Calculated elastic constant C12, density and elastic constant C13 for crystals of three elements

The table below lists the elastic constant C12, density and elastic constant C13 of 11 crystals of three elements, which I calculated with SevenNet-l3i5 in SevenNet. The mean atomic mass needs no calculation beyond the formula itself.

| crystal | C12 (GPa) | density (g/cm³) | C13 (GPa) | mean atomic mass (u) |
|---|---|---|---|---|
| ZrHfN2 (P4/mmm) | 219.3 | 10.335 | 137 | 74.4 |
| Ga5As4P (R3m) | 42.6 | 4.881 | 35 | 67.9 |
| Mn6GeSn (P4/mmm) | 35.5 | 7.987 | 79 | 65.1 |
| TaVN2 (P-6m2) | 264.2 | 10.802 | 248 | 65.0 |
| LaCo3Si2 (P6/mmm) | 101.0 | 7.051 | 111 | 62.0 |
| Zn3AsP (P-6m2) | 62.8 | 4.868 | 32 | 60.4 |
| Zn4SeS3 (P3m1) | 51.2 | 4.291 | 40 | 54.6 |
| ScInO3 (R-3) | 137.7 | 5.471 | 108 | 41.6 |
| ScGa3O6 (R3) | 156.6 | 5.517 | 110 | 35.0 |
| VMnN2 (R-3m) | 257.9 | 6.351 | 235 | 33.5 |
| Al2CO (R3m) | 120.0 | 2.897 | 90 | 20.5 |

Sorting by elastic constant C12 roughly sorts by elastic constant C13 too, since higher elastic constants C12 tend to come with higher elastic constants C13. One pair that does not fit is Zn3AsP (elastic constant C12 62.8 GPa, elastic constant C13 32 GPa) and Mn6GeSn (elastic constant C12 35.5 GPa, elastic constant C13 79 GPa). The elastic constant C12 of Zn3AsP is higher, and still its elastic constant C13 is lower. TaVN2 has the highest elastic constant C12 in the table, 264.2 GPa, and Mn6GeSn has the lowest elastic constant C12, 35.5 GPa. Mean elastic constant C12: 247.1 GPa for the 3 crystals that contain nitrogen, 88.4 GPa for the others.